Point defects in crystals that contain tellurium compared by outward shift of the neighbours, maximum shift of a host atom and defect formation energy

Using the unnamed code with rVV10, we computed the outward shift of the neighbours, maximum shift of a host atom and defect formation energy of 12 point defects in crystals that contain tellurium. The table summarizes the results.

| crystal | crystal structure | defect | mean outward shift of neighbours (Å) | max. shift of a host atom (Å) | defect formation energy (eV) |
|---|---|---|---|---|---|
| ZrPtTeS3 | P3m1 | Zr vacancy, cell of 23 atoms | 0.1 | 0.580 | 7.6 |
| Mo2Te3Se | P3m1 | Se-on-Mo antisite (next to 3 Se and 3 Te), cell of 24 atoms | 0.1 | 0.092 | 4.1 |
| MoTe2 | R3m | Mo vacancy, cell of 35 atoms | -0.1 | 0.301 | 3.1 |
| Mo4Te5Se3 | Cm | Se vacancy (site 2 of 3), cell of 23 atoms | -0.1 | 0.093 | 3.0 |
| WMo3Te8 | Imm2 | Mo vacancy (site 1 of 2), cell of 23 atoms | -0.1 | 0.076 | 2.7 |
| W3MoTe4Se4 | Pm | Te vacancy (site 1 of 4), cell of 23 atoms | -0.1 | 0.140 | 2.5 |
| ScGe2SbTe5 | P3m1 | Te vacancy (next to 3 Ge), cell of 35 atoms | 0.2 | 0.548 | 2.1 |
| HfTiGe2Te8 | Cm | Te vacancy (site 1 of 8), cell of 35 atoms | -0.5 | 1.661 | 1.7 |
| Sn2TeSeS2 | P1 | Se-on-Sn antisite (site 3 of 4), cell of 24 atoms | 0.0 | 0.099 | 1.4 |
| Ge8Te3Se3S2 | Pm | Ge vacancy (site 5 of 8), cell of 31 atoms | 0.4 | 1.117 | 1.0 |
| GaGe2SbTe5 | P3m1 | Ge vacancy (site 1 of 2), cell of 35 atoms | 0.0 | 0.624 | 0.7 |
| WMo2Te4Se2 | P-6m2 | Mo-on-W antisite, cell of 36 atoms | 0.0 | 0.010 | -0.5 |

Of all entries, the Zr vacancy in ZrPtTeS3 has the highest defect formation energy, at 7.6 eV, and the Mo-on-W antisite in WMo2Te4Se2 the lowest, at -0.5 eV. No clear link between maximum shift of a host atom and defect formation energy appears in these data. Energies of the defects, all neutral, refer to exchange of atoms with the pure elements.